This table holds calculated values, not measured ones: the ionisation energy and surface energy of 9 films with (001) faces, obtained with PBEsol in CP2K.

```
crystal	crystal structure	film	ionisation energy (eV)	surface energy (J/m²)
NaF(001)	rock salt	11.7 Å	6.7	0.3
NbInO4(001)	P2/c	5.1 Å	7.0	1.2
LaNbO4(001)	I4_1/a	8.8 Å	6.9	0.8
NaLiV2O6(001)	C2/c	10.7 Å	7.5	0.4
TaSeN(001)	P2_1/c	11.2 Å	5.6	1.4
ZrSiO4(001)	I4_1/a	10.5 Å	7.6	1.1
LaTaO4(001)	P2_1/c	7.6 Å	5.7	1.0
GeTe(001)	P4/nmm	13.3 Å	4.4	0.3
ZrTiO4(001)	P2_1	5.1 Å	4.6	2.4
```

There is no clear tendency linking the ionisation energies and the surface energies of these crystals.